Below are 11 point defects in crystals that contain arsenic with their maximum shift of a host atom, gap between filled and empty levels, outward shift of the neighbours and defect formation energy, each calculated in VASP 6.6.1 using PBEsol.

```json
[
  {"crystal": "Al4Sb3As", "crystal structure": "P-43m", "defect": "Sb-on-As antisite, cell of 32 atoms", "max. shift of a host atom (Å)": 0.155, "gap between filled and empty levels (eV)": 0.89, "mean outward shift of neighbours (Å)": 0.16, "defect formation energy (eV)": 0.5},
  {"crystal": "Al2Ga3Sb3As2", "crystal structure": "Imm2", "defect": "Sb-on-As antisite, cell of 30 atoms", "max. shift of a host atom (Å)": 0.156, "gap between filled and empty levels (eV)": 0.35, "mean outward shift of neighbours (Å)": 0.14, "defect formation energy (eV)": 0.4},
  {"crystal": "Ga4SbAs2P", "crystal structure": "Pmm2", "defect": "Sb-on-As antisite (site 2 of 2), cell of 32 atoms", "max. shift of a host atom (Å)": 0.160, "gap between filled and empty levels (eV)": 0.27, "mean outward shift of neighbours (Å)": 0.13, "defect formation energy (eV)": 0.5},
  {"crystal": "Al6SbAsP4", "crystal structure": "Cm", "defect": "P-on-Al antisite (site 2 of 6), cell of 36 atoms", "max. shift of a host atom (Å)": 0.203, "gap between filled and empty levels (eV)": 0.48, "mean outward shift of neighbours (Å)": 0.03, "defect formation energy (eV)": 2.7},
  {"crystal": "Al2Ga4As3P3", "crystal structure": "P3m1", "defect": "P-on-Al antisite (next to 4 P), cell of 36 atoms", "max. shift of a host atom (Å)": 0.108, "gap between filled and empty levels (eV)": 0.10, "mean outward shift of neighbours (Å)": 0.01, "defect formation energy (eV)": 2.7},
  {"crystal": "TiCoAs", "crystal structure": "half-Heusler", "defect": "Ti vacancy, cell of 23 atoms", "max. shift of a host atom (Å)": 0.043, "gap between filled and empty levels (eV)": 0.00, "mean outward shift of neighbours (Å)": -0.04, "defect formation energy (eV)": 4.3},
  {"crystal": "In6As5P", "crystal structure": "Cm", "defect": "P-on-As antisite (site 1 of 5), cell of 24 atoms", "max. shift of a host atom (Å)": 0.076, "gap between filled and empty levels (eV)": 0.00, "mean outward shift of neighbours (Å)": -0.06, "defect formation energy (eV)": 0.0},
  {"crystal": "Al4AsP3", "crystal structure": "I-42m", "defect": "P-on-As antisite, −0.5% biaxial strain in the (001) plane, cell of 40 atoms", "max. shift of a host atom (Å)": 0.064, "gap between filled and empty levels (eV)": 1.27, "mean outward shift of neighbours (Å)": -0.06, "defect formation energy (eV)": -0.3},
  {"crystal": "GaAlAs2", "crystal structure": "Cm", "defect": "As vacancy (site 1 of 8), cell of 31 atoms", "max. shift of a host atom (Å)": 0.546, "gap between filled and empty levels (eV)": 0.00, "mean outward shift of neighbours (Å)": -0.18, "defect formation energy (eV)": 3.2},
  {"crystal": "GaIn5As2P4", "crystal structure": "Cm", "defect": "P vacancy (site 2 of 4), cell of 23 atoms", "max. shift of a host atom (Å)": 0.497, "gap between filled and empty levels (eV)": 0.00, "mean outward shift of neighbours (Å)": -0.19, "defect formation energy (eV)": 2.1},
  {"crystal": "GaBAsP", "crystal structure": "R3m", "defect": "B-on-As antisite, −1.2% biaxial strain in the (0001) plane, cell of 28 atoms", "max. shift of a host atom (Å)": 0.409, "gap between filled and empty levels (eV)": 0.00, "mean outward shift of neighbours (Å)": -0.31, "defect formation energy (eV)": 2.4}
]
```

Crystals that contain aluminium (6 in the table) average 0.52 eV in gap between filled and empty levels, against 0.05 eV for the others. As a rule, where the gap between filled and empty levels is larger, the outward shift of the neighbours is larger too. Compare the P-on-As antisite in Al4AsP3 with the Sb-on-As antisite in Ga4SbAs2P: the gap between filled and empty levels of the P-on-As antisite in Al4AsP3 is larger at 1.27 eV (against 0.27 eV), but its outward shift of the neighbours of -0.06 Å is smaller than the 0.13 Å of the Sb-on-As antisite in Ga4SbAs2P.

The defect energies use the pure elements as the source and sink of atoms. The defects themselves are neutral.